The values in this table are calculated mean nearest-neighbour distance, bulk modulus and formation energy for 10 crystals of two elements, obtained with r2SCAN as implemented in VASP.

```
crystal     structure  mean nearest-neighbour distance (Å)  bulk modulus (GPa)  formation energy (eV/atom)
Si3Ge            P3m1                               2.3705               91.16                        0.02
WS3         ReO3 type                               2.3285              103.22                       -0.03
Mg2Pb    antifluorite                               2.9547               40.79                       -0.18
ScAg        CsCl type                               2.9620               88.80                       -0.29
RbBi2     cubic Laves                               3.6063               33.49                       -0.34
IrSi2        fluorite                               2.4593              198.62                       -0.54
MnPt           P4/mmm                               2.7074              184.13                       -0.74
VN          NiAs type                               2.0487              341.71                       -1.25
RbCl        rock salt                               3.3056               16.92                       -2.21
CaCl2        fluorite                               2.9032               43.40                       -2.68
```

Crystals with a higher bulk modulus mostly have a smaller mean nearest-neighbour distance. IrSi2 departs from this pattern relative to WS3. Its bulk modulus is higher, 198.62 GPa against 103.22 GPa, while its mean nearest-neighbour distance is larger, 2.4593 Å against 2.3285 Å.